Computed distance to the site's neighbours and substitution energy: phosphorus-doped crystals

For this exercise we took 16 phosphorus-doped crystals and calculated their distance to the site's neighbours and substitution energy with PBE+D3(BJ), using VASP 6.6.1. The results are in the table.

\begin{tabular}{lrrrr}
\hline
crystal & crystal structure & defect & mean distance to neighbours (Å) & substitution energy (eV) \\
\hline
WMoTeSe3 & P3m1 & P-doped, cell of 24 atoms & 2.4009 & 0.40 \\
TaMoSe2S2 & P3m1 & P-doped, −1.5\% biaxial strain in the (0001) plane, cell of 24 atoms & 2.4069 & 1.77 \\
TaMoS4 & P-6m2 & P-doped, cell of 24 atoms & 2.4208 & 1.76 \\
TaWSe4 & P-6m2 & P-doped, +0.5\% biaxial strain in the (0001) plane, cell of 24 atoms & 2.4268 & 1.05 \\
Mo2Se3S & P-6m2 & P-doped, cell of 36 atoms & 2.4405 & 1.54 \\
Ta2W2Te3Se5 & P3m1 & P-doped, cell of 36 atoms & 2.4595 & 1.38 \\
GaIn3Se3S & P3m1 & P-doped, cell of 32 atoms & 2.5128 & 1.83 \\
HfSe2 & CdI2 type & P-doped, −0.75\% biaxial strain in the (0001) plane, cell of 27 atoms & 2.5293 & 1.79 \\
ZrHf3Se8 & P-3m1 & P-doped, cell of 36 atoms & 2.5383 & 1.82 \\
Hf4TeSe7 & Pm & P-doped, cell of 24 atoms & 2.5412 & 1.70 \\
In4Te2SeS & P3m1 & P-doped, cell of 32 atoms & 2.5509 & 1.55 \\
HfSeS & P3m1 & P-doped, +1.5\% biaxial strain in the (0001) plane, cell of 27 atoms & 2.5552 & 2.48 \\
Hf2Te3Se & P3m1 & P-doped, cell of 24 atoms & 2.5646 & 1.24 \\
SnS2 & P6\_3mc & P-doped, cell of 24 atoms & 2.5865 & 2.26 \\
BiSbSe2I2 & Pmn2\_1 & P-doped, cell of 24 atoms & 2.6596 & 1.76 \\
Sb3TeSe2 & P-3m1 & P-doped, cell of 48 atoms & 2.9457 & 0.87 \\
\hline
\end{tabular}

Of all the crystals, P-doped HfSeS had the highest substitution energy (2.48 eV), while P-doped WMoTeSe3 had the lowest (0.40 eV). In this set of crystals, the distance to the site's neighbours told us little about the substitution energy. We saw no clear pattern between them. Two crystals with nearly equal distance to the site's neighbours were P-doped WMoTeSe3 and P-doped TaMoS4 (2.4009 Å and 2.4208 Å). Even so, the substitution energy of P-doped WMoTeSe3 was 0.40 eV and that of P-doped TaMoS4 was 1.76 eV. Each defect was neutral, and each defect energy was taken relative to the pure elements with which atoms were exchanged.